### Density, mean nearest-neighbour distance and density of states near the Fermi level computed for a set of crystals that contain tungsten

Using RPBE in VASP 6.6.1, we computed the density, mean nearest-neighbour distance and density of states near the Fermi level of 9 crystals that contain tungsten. The table summarizes these results. The calculations do not produce the mean atomic mass. We obtain it from the formula of each crystal.

| crystal | density (g/cm³) | mean nearest-neighbour distance (Å) | DOS within 0.2 eV of the Fermi level (states/eV per atom) | mean atomic mass (u) |
|---|---|---|---|---|
| WSiC2 (R3m) | 8.2 | 1.95 | 0.409 | 59.0 |
| Sr2CuWS6 (Fm-3m) | 4.5 | 2.60 | 0.521 | 61.5 |
| VWCN (R3m) | 10.7 | 2.08 | 0.453 | 65.2 |
| VWPC (R3m) | 9.3 | 2.20 | 0.537 | 69.4 |
| TiWN (P3m1) | 10.9 | 2.11 | 0.437 | 81.9 |
| HfWSe8 (P422) | 6.8 | 2.62 | 0.311 | 99.4 |
| PdWSi (half-Heusler) | 10.2 | 2.57 | 1.808 | 106.1 |
| TaWC (P3m1) | 15.6 | 2.16 | 0.340 | 125.6 |
| PtWSi (half-Heusler) | 12.8 | 2.58 | 1.250 | 135.7 |

In this set, the density of states near the Fermi level does not follow the mean atomic mass in any clear way.